Table of crystals that contain gallium with their minimum direct gaps

For 6 crystals that contain gallium, the table gives minimum direct gaps. Everything in it was computed with HSE06 in VASP. The crystal structures were relaxed beforehand with a different method, r2SCAN. Mean atomic mass is just worked out from the formula, so it isn't a computed result like the other columns.

\begin{tabular}{lrrr}
\hline
crystal & structure & minimum direct gap (eV) & mean atomic mass (u) \\
\hline
AlGa2P3 & P3m1 & 2.9 & 43.23 \\
Y5GaN6 & P-6m2 & 2.0 & 49.86 \\
ScGaIn2N4 & Pm & 2.0 & 50.04 \\
AlGaInAs3 & P6\_3mc & 1.0 & 72.72 \\
TiGaAu & half-Heusler & 1.4 & 104.85 \\
GaTlSe2 & I4/mcm & 1.1 & 108.01 \\
\hline
\end{tabular}

As a rule, a higher mean atomic mass goes along with a smaller minimum direct gap in this table, though it doesn't hold for every pair. One exception is TiGaAu compared with AlGaInAs3: the mean atomic mass of TiGaAu is higher (104.85 u against 72.72 u), but its minimum direct gap is larger, at 1.4 eV against 1.0 eV.